Calculated gap between filled and empty levels and maximum atomic spin moment of point defects in crystals that contain fluorine

Here we collect the gap between filled and empty levels and maximum atomic spin moment of 11 point defects in crystals that contain fluorine. The values come from calculations with PBEsol, run in GPAW 26.7.0.

```
crystal  crystal structure                                                               defect  gap between filled and empty levels (eV)  max. spin moment of an atom (μB)
BeF2                P3_121                                                             16.7% Li                                      0.00                              0.19
BaSr3F8              Pm-3m                                           La-doped, cell of 24 atoms                                      0.00                              0.13
NaAgF2                  Pm                                                              16.7% O                                      0.00                              0.33
KLuF4                 R-3m                                   K-on-Lu antisite, cell of 24 atoms                                      0.00                              0.22
K2NiF4              I4/mmm                                         Ni vacancy, cell of 27 atoms                                      0.04                              1.23
K2PtF6               P-3m1                                                              8.33% O                                      0.08                              0.38
MgF2              P4_2/mnm                                           Cu-doped, cell of 24 atoms                                      0.10                              0.75
CrF2                P2_1/c  Mn-doped, −1.2% biaxial strain in the (100) plane, cell of 36 atoms                                      0.68                              4.45
CaCrF4              I4/mcm                                           Cl-doped, cell of 24 atoms                                      1.22                              3.42
KAlF4               P4/mbm                                     F interstitial, cell of 25 atoms                                      1.34                              0.45
CaF2              fluorite                                           Rh-doped, cell of 24 atoms                                      1.44                              2.45
```

Crystals with a larger maximum atomic spin moment mostly have a larger gap between filled and empty levels as well. An exception is the Ni vacancy in K2NiF4. Its maximum atomic spin moment of 1.23 μB is larger than the 0.45 μB of the F interstitial in KAlF4. Its gap between filled and empty levels of 0.04 eV is smaller than the 1.34 eV of the F interstitial in KAlF4. Mn-doped CrF2 and Rh-doped CaF2 also break the trend. Mn-doped CrF2 has the larger maximum atomic spin moment, 4.45 μB compared with 2.45 μB. But its gap between filled and empty levels, 0.68 eV, is smaller than the 1.44 eV of Rh-doped CaF2. The smallest maximum atomic spin moment belongs to La-doped BaSr3F8 (0.13 μB). The largest belongs to Mn-doped CrF2 (4.45 μB).